## Minimum direct gaps of crystals that contain nitrogen

The table lists minimum direct gaps for 14 crystals that contain nitrogen, calculated with HSE06@PBE in GPAW 26.7.0. The geometries of the crystals come from an earlier relaxation with r2SCAN+rVV10. The mean atomic mass is not a result of the calculations, but follows directly from the chemical formula.

| crystal | mean atomic mass (u) | minimum direct gap (eV) |
|---|---|---|
| BN (P6_3/mmc) | 12.4 | 4.854 |
| AlB2N3 (Cmcm) | 15.1 | 4.825 |
| AlB2N3 (Cm) | 15.1 | 4.333 |
| AlBN2 (C2/m) | 16.5 | 4.427 |
| AlBN2 (P-62m) | 16.5 | 4.043 |
| AlBN2 (P-6m2) | 16.5 | 3.980 |
| B2PN (P-6m2) | 16.7 | 0.682 |
| B6AsN5 (R32) | 17.5 | 2.492 |
| Al6AsN5 (R32) | 25.6 | 1.347 |
| InB2N3 (Cmcm) | 29.7 | 2.039 |
| InBN2 (C2/m) | 38.4 | 1.254 |
| InBN2 (Pmm2) | 38.4 | 1.378 |
| GaInN2 (P-62m) | 53.1 | 1.369 |
| ReNCl4 (I4) | 57.0 | 2.269 |

As a rule, though not without exceptions, the minimum direct gap is smaller for crystals whose mean atomic mass is higher. A departure from this pattern is seen for ReNCl4 and B2PN. Their mean atomic masses are 57.0 u and 16.7 u, so ReNCl4 has the higher mean atomic mass, but the minimum direct gaps are 2.269 eV and 0.682 eV, so the minimum direct gap of ReNCl4 is larger. With mean atomic masses of 16.5 u and 16.7 u, AlBN2 (C2/m) and B2PN are almost alike in this respect, but the minimum direct gap is 4.427 eV for AlBN2 (C2/m) and 0.682 eV for B2PN.